**Table of density and mean nearest-neighbour distance: crystals of space group I4/mmm**

Using VASP, the density and mean nearest-neighbour distance of 11 crystals of space group I4/mmm were calculated with r2SCAN+rVV10. The results are set out in the table below. The column for mean atomic mass is included for comparison. It is fixed by the formula rather than obtained from the calculations.

```
crystal,density (g/cm³),mean nearest-neighbour distance (Å),mean atomic mass (u)
Li2PtH4,5.5,1.80,30.43
MgGa2O4,5.2,1.80,32.54
LiCl,1.8,2.44,21.20
SrRh2Ge2,7.7,2.61,87.74
Mg8Se5S3,3.7,2.66,42.84
SrRu2As2,7.5,2.60,87.92
Rb2PtH4,4.3,2.02,52.86
K2PtH4,3.7,1.98,39.62
Na2PtH4,4.7,1.88,35.01
TaSi2,9.1,2.67,79.04
NiCu2,9.4,2.48,61.93
```

By and large, mean nearest-neighbour distance and mean atomic mass rise together in this table, with a larger mean nearest-neighbour distance usually meaning a higher mean atomic mass. Not every pair fits, however. For LiCl and Na2PtH4 the mean nearest-neighbour distance is 2.44 Å and 1.88 Å, and the mean atomic mass is 21.20 u and 35.01 u, so the larger mean nearest-neighbour distance here goes with the lower mean atomic mass. A similar departure is seen with Mg8Se5S3 and SrRu2As2. The mean nearest-neighbour distance of Mg8Se5S3 is larger than that of SrRu2As2, 2.66 Å against 2.60 Å, but its mean atomic mass, 42.84 u, is lower than that of SrRu2As2, which is 87.92 u. A similar mean nearest-neighbour distance does not mean a similar mean atomic mass. For Mg8Se5S3 the values are 2.66 Å and 42.84 u, for TaSi2 they are 2.67 Å and 79.04 u.